For 11 crystals that contain fluorine, the table gives net spin moment per atom and band gap. The values come from r2SCAN calculations run in VASP. Before these calculations, all structures had been relaxed with PBEsol.

| crystal | net moment per atom (μB) | band gap (eV) |
|---|---|---|
| Gd2CF2 (P-3m1) | 2.796 | 0.883 |
| LiMnF3 (P2_13) | 1.000 | 2.737 |
| KCrF3 (cubic perovskite) | 0.800 | 0.000 |
| KNaMnF4 (I4mm) | 0.714 | 1.813 |
| K2CoAgF6 (Fm-3m) | 0.323 | 0.000 |
| K3MoF6 (Fm-3m) | 0.300 | 2.236 |
| Rb2MnHgF6 (Fm-3m) | 0.300 | 0.970 |
| KNaNiF4 (I4mm) | 0.286 | 2.465 |
| TlNiAgF4 (I4mm) | 0.286 | 2.328 |
| NiPtF6 (R-3) | 0.250 | 2.101 |
| TiInF4 (P-43m) | 0.167 | 0.000 |

Net spin moment per atom ranges from 0.167 μB for TiInF4 up to 2.796 μB for Gd2CF2. The band gap and the net spin moment per atom of these crystals vary independently, as far as the table shows. Some of these crystals exist only on paper, and calculations like these cannot show which ones can be made.